Table: density and formation energy of crystals that contain gold

Below: density and formation energy for 9 crystals that contain gold, as calculated with PBEsol in VASP.

```
crystal       structure  density (g/cm³)  formation energy (eV/atom)
Au4Pb2SbAsP2         Cm           10.218                        0.01
Mg4AgAu3          Im-3m            9.546                       -0.52
Gd2AuSn4          P-4m2            9.177                       -0.60
Rb3AuO            Pm-3m            4.743                       -0.63
Y2Zn2AuPt          P4mm           10.137                       -0.65
Sr2Au2SiGe         Pmm2            7.670                       -0.68
ScAuSe2            P3m1            6.758                       -0.90
Ga2Cd4AgAuO8         C2            7.138                       -1.02
YAuS2              P3m1            6.223                       -1.09
```

At the top of the range for formation energy stood Au4Pb2SbAsP2 with 0.01 eV/atom, and at the bottom stood YAuS2 with -1.09 eV/atom. In most cases, a crystal with a higher density also showed a higher formation energy. One case ran the other way: Ga2Cd4AgAuO8, with the higher density (7.138 g/cm³ against 4.743 g/cm³ for Rb3AuO), had a formation energy of -1.02 eV/atom, lower than the -0.63 eV/atom of Rb3AuO. Y2Zn2AuPt and Gd2AuSn4 also went against the trend. Y2Zn2AuPt had the higher density of the two (10.137 g/cm³ against 9.177 g/cm³), but its formation energy was lower, at -0.65 eV/atom against -0.60 eV/atom for Gd2AuSn4. Au4Pb2SbAsP2 and Y2Zn2AuPt had nearly the same density (10.218 g/cm³ and 10.137 g/cm³) but clearly different values of formation energy (0.01 eV/atom and -0.65 eV/atom). Not all of these crystals have necessarily been made. Some exist only on paper, and the calculations did not decide the question.